## Volume per atom, formation energy and density computed for crystals that contain iron

For this table I ran VASP 6.6.1 with PBE on 9 crystals that contain iron and took their volume per atom, formation energy and density from the output. The column with the mean atomic mass is taken from the formula, not from the calculations.

```
crystal     structure  volume per atom (Å³)  formation energy (eV/atom)  mean atomic mass (u)  density (g/cm³)
Fe2Si5         P4/mmm                  13.2                      -0.261                 36.02            4.524
FeCu2H6         Fm-3m                   6.3                       0.326                 21.00            5.508
CrFeBP         Pmn2_1                   9.8                      -0.219                 37.41            6.346
LaFeBi2O6          R3                  15.5                      -1.695                 70.87            7.602
ZrFe6Ge6       P6/mmm                  13.8                      -0.274                 66.31            7.960
FeCoNi           P3m1                  11.2                       0.028                 57.82            8.600
VFeRu2        Heusler                  13.4                      -0.084                 77.23            9.594
HfFe2        P6_3/mmc                  14.1                      -0.332                 96.73           11.374
MnFe2CoPt8       Pmm2                  14.6                      -0.240                148.85           16.898
```

I see a general trend: a higher density usually comes with a higher mean atomic mass. One case that goes against this is FeCoNi and LaFeBi2O6: FeCoNi has the higher density of the two (8.600 g/cm³ against 7.602 g/cm³), yet its mean atomic mass of 57.82 u is lower than the 70.87 u of LaFeBi2O6. Although the atoms of LaFeBi2O6 are heavier than those of FeCoNi, each takes up more room (15.5 Å³ against 11.2 Å³), and that is why LaFeBi2O6 is the less dense of the two. Of all the crystals here, MnFe2CoPt8 has the highest density, 16.898 g/cm³, and Fe2Si5 the lowest density, 4.524 g/cm³.